### Distance to the site's neighbours, density of states near the Fermi level and change in volume per atom of point defects in crystals that contain oxygen

Here we look at 9 point defects in crystals that contain oxygen. The table shows their distance to the site's neighbours, density of states near the Fermi level and change in volume per atom. We calculated these values with PBEsol, using the unnamed code.

| crystal | crystal structure | defect | mean distance to neighbours (Å) | DOS within 0.4 eV of the Fermi level (states/eV per atom) | change in volume (%) |
|---|---|---|---|---|---|
| Ba2CuO3 | Immm | F-doped, cell of 30 atoms | 2.304 | 0.113 | 1.465 |
| CaCuO2 | P4/mmm | F-doped, cell of 32 atoms | 2.004 | 0.163 | 0.908 |
| CoPtO2 | R-3m | Cl-doped, cell of 28 atoms | 2.082 | 0.404 | 3.767 |
| IrO2 | P4_2/mnm | Lu-doped, cell of 24 atoms | 2.111 | 0.504 | 3.638 |
| Ba3SrRu4O12 | Pm | Na-doped, cell of 40 atoms | 2.791 | 0.579 | -1.543 |
| RuO2 | rutile | 12.5% Co | 1.911 | 0.636 | -2.060 |
| SrCaRu2O6 | Amm2 | H-doped, cell of 30 atoms | 1.820 | 0.676 | -0.519 |
| Zr3O | P6_322 | F-doped, cell of 24 atoms | 2.333 | 0.684 | 0.813 |
| PbO2 | Pnma | Ga-doped, cell of 24 atoms | 2.159 | 0.698 | -1.762 |

There is a tendency in the table. Crystals with a higher density of states near the Fermi level generally show a smaller change in volume per atom. It holds for most crystals, but not necessarily for all. The trend has exceptions, and Cl-doped CoPtO2 and F-doped Ba2CuO3 are one example. Cl-doped CoPtO2 has a higher density of states near the Fermi level than F-doped Ba2CuO3 (0.404 states/eV per atom versus 0.113 states/eV per atom). Still, the change in volume per atom of Cl-doped CoPtO2 is larger (3.767 % versus 1.465 %). Lu-doped IrO2 and F-doped CaCuO2 give a further exception. Look first at the density of states near the Fermi level. Lu-doped IrO2 has 0.504 states/eV per atom, and F-doped CaCuO2 has 0.163 states/eV per atom. Now look at the change in volume per atom. Lu-doped IrO2 has 3.638 %, and F-doped CaCuO2 has 0.908 %. So the change in volume per atom of Lu-doped IrO2 is larger, even though its density of states near the Fermi level is higher. Let us start with the density of states near the Fermi level. Ga-doped PbO2 has the highest density of states near the Fermi level in the table, at 0.698 states/eV per atom. F-doped Ba2CuO3 has the lowest, at 0.113 states/eV per atom. Now split the table into two groups. 3 crystals contain ruthenium. Their mean density of states near the Fermi level is 0.630 states/eV per atom. The remaining crystals have a mean density of states near the Fermi level of 0.428 states/eV per atom.